**Band gap and effective electron mass of crystals of three elements**

Below you'll find the band gap and effective electron mass of 14 crystals of three elements. Everything was calculated in SIESTA at the PBE level. Before any of this, the crystal structures were relaxed using PBEsol. Just to be clear, the mean atomic mass comes from the formula, not from the calculations.

```
crystal,structure,band gap (eV),electron mass (mₑ),mean atomic mass (u)
Si3SnO8,P2/m,2.852,0.44,27.6
Mg4CdO5,Cm,1.951,0.31,29.0
Si3Ge3N8,C2,3.042,0.42,29.6
HfTi3O8,Cm,2.021,0.77,37.5
HfTi3O8,R-3m,1.411,0.93,37.5
HfSi3C4,P-4m2,0.612,0.38,38.8
ScInO3,R32,2.928,0.35,41.6
Ge2SnN4,P2_1/m,1.154,0.18,45.7
Sc2In4O9,Cm,1.865,0.26,46.2
Hf2TiO6,P-3m1,1.926,1.84,55.6
NaScTe2,I4/mcm,0.661,0.60,80.8
HfPbN2,Ima2,2.127,0.41,103.4
MnCdTe2,P3m1,0.407,1.11,105.6
Cs4PdPt,R-3m,0.861,0.53,138.9
```

If you try to line up effective electron mass against mean atomic mass here, no pattern really shows up.